### Table of bulk modulus, minimum optical phonon frequency and maximum zone-centre phonon frequency without LO shift for crystals of three elements

This table holds calculated values of the bulk modulus, minimum optical phonon frequency and maximum zone-centre phonon frequency without LO shift for 9 crystals of three elements. All calculations used N12 and were run in VASP.

```
crystal          structure  bulk modulus (GPa)  min. optical phonon at Γ (cm⁻¹)  max. phonon at Γ, no LO shift (cm⁻¹)
BaSiO3    cubic perovskite                 204                           -50.77                                 538.0
MgTiO3                 R3c                 171                           246.85                                 788.5
LuAuO2            P6_3/mmc                 131                            13.44                                 684.0
Al3As2P               Imm2                  81                            97.60                                 429.0
Al3SbAs2              Imm2                  67                            74.95                                 357.3
Al3BiAs2              Imm2                  62                            57.23                                 354.7
BeCu3Te4             P-43m                  58                            60.60                                 499.1
InCuSe2               P3m1                  50                            22.92                                 226.7
MgHgTe2              I-42d                  36                            28.90                                 250.0
```

The bulk modulus and the maximum zone-centre phonon frequency without LO shift broadly follow each other in this table: where one is higher, the other is mostly higher. Against the tendency, the maximum zone-centre phonon frequency without LO shift of Al3SbAs2 is lower than that of BeCu3Te4 (357.3 cm⁻¹ against 499.1 cm⁻¹), even though Al3SbAs2 has the higher bulk modulus (67 GPa against 58 GPa). The 3 crystals that contain oxygen have a mean bulk modulus of 169 GPa, the others one of 59 GPa. A negative phonon frequency in this table should be read as an imaginary frequency. Its presence means the structure, as it stands, is not a stable one.